Calculated with r2SCAN in the unnamed code, the mean nearest-neighbour distance, work function and surface energy of 11 films with (110) faces are listed here.

```
crystal,crystal structure,film,mean nearest-neighbour distance (Å),work function (eV),surface energy (J/m²)
TiTa3(110),Fm-3m,7.0 Å,2.761,4.833,2.38
Al2Cu(110),antifluorite,16.4 Å,2.475,4.615,1.45
FeNi(110),P4/mmm,8.7 Å,2.477,4.607,2.57
AlCu8(110),I4/mmm,10.8 Å,2.507,4.450,1.77
TiAlCu2(110),P4mm,8.3 Å,2.478,4.333,1.72
ZrRu(110),CsCl type,18.3 Å,2.768,4.190,2.26
Hf2TiC3(110),I4/mmm,9.1 Å,2.199,4.087,1.78
ZrAg5(110),P4/mmm,4.1 Å,2.850,3.989,1.20
Sr2SnBiP2(110),P4mm,6.3 Å,2.676,3.816,0.40
PbBi(110),P4/mmm,10.0 Å,3.349,3.721,0.34
YCu(110),CsCl type,9.7 Å,2.824,3.227,1.17
```

The highest surface energy is that of FeNi(110), at 2.57 J/m², and the lowest is that of PbBi(110), at 0.34 J/m². As a rule, though not in every case, the crystals with a higher surface energy also have a larger work function. An exception is ZrRu(110). Its surface energy, 2.26 J/m², is higher than that of Al2Cu(110), 1.45 J/m², but its work function, 4.190 eV, is smaller than the 4.615 eV of Al2Cu(110). The tendency likewise fails for Hf2TiC3(110) against TiAlCu2(110): a higher surface energy (1.78 J/m² against 1.72 J/m²) goes with a smaller work function (4.087 eV against 4.333 eV).